## Crystals that contain oxygen: maximum atomic spin moment, density of states near the Fermi level, density and volume per atom

For 12 crystals that contain oxygen, the maximum atomic spin moment, density of states near the Fermi level, density and volume per atom were calculated with PBEsol using GPAW 26.7.0, and the results are given below.

| crystal | structure | max. spin moment of an atom (μB) | DOS within 0.2 eV of the Fermi level (states/eV per atom) | density (g/cm³) | volume per atom (Å³) |
|---|---|---|---|---|---|
| Sr2ZrRuO6 | I4/m | 1.39 | 0.26 | 6.03 | 12.76 |
| MgMnO2 | P4/mmm | 2.81 | 0.27 | 4.53 | 10.20 |
| AlRuBi2O6 | C2/m | 0.54 | 0.34 | 9.13 | 11.67 |
| LaCoAsO | P4/nmm | 0.50 | 0.34 | 7.16 | 16.75 |
| V2SnPbO6 | Fm-3m | 0.29 | 0.35 | 7.66 | 11.36 |
| Ba2TaRuO6 | Fm-3m | 0.73 | 0.35 | 8.27 | 13.10 |
| TiFeO3 | R3c | 3.54 | 0.41 | 4.96 | 10.17 |
| ReWPb2O6 | Fm-3m | 0.16 | 0.45 | 11.69 | 12.51 |
| Zn2CuO3 | I-4m2 | 0.54 | 0.48 | 5.76 | 11.64 |
| LaFe2RuO6 | R3 | 3.47 | 0.51 | 6.60 | 11.27 |
| TiBO3 | R-3c | 0.81 | 0.63 | 3.83 | 9.25 |
| KVO2 | P4/mmm | 1.99 | 0.68 | 4.08 | 12.41 |

Among the listed crystals, the maximum atomic spin moment of TiFeO3 is largest and that of ReWPb2O6 is smallest, with 3.54 μB and 0.16 μB respectively. Crystals with a higher density tend to have a smaller maximum atomic spin moment.

Against this tendency, the maximum atomic spin moment of LaFe2RuO6 (3.47 μB) is larger than that of TiBO3 (0.81 μB), even though the density of LaFe2RuO6 (6.60 g/cm³) is higher than that of TiBO3 (3.83 g/cm³). An additional exception is observed when AlRuBi2O6 is compared with V2SnPbO6. The density of AlRuBi2O6 is higher (9.13 g/cm³ against 7.66 g/cm³), whereas its maximum atomic spin moment (0.54 μB) is larger than that of V2SnPbO6 (0.29 μB).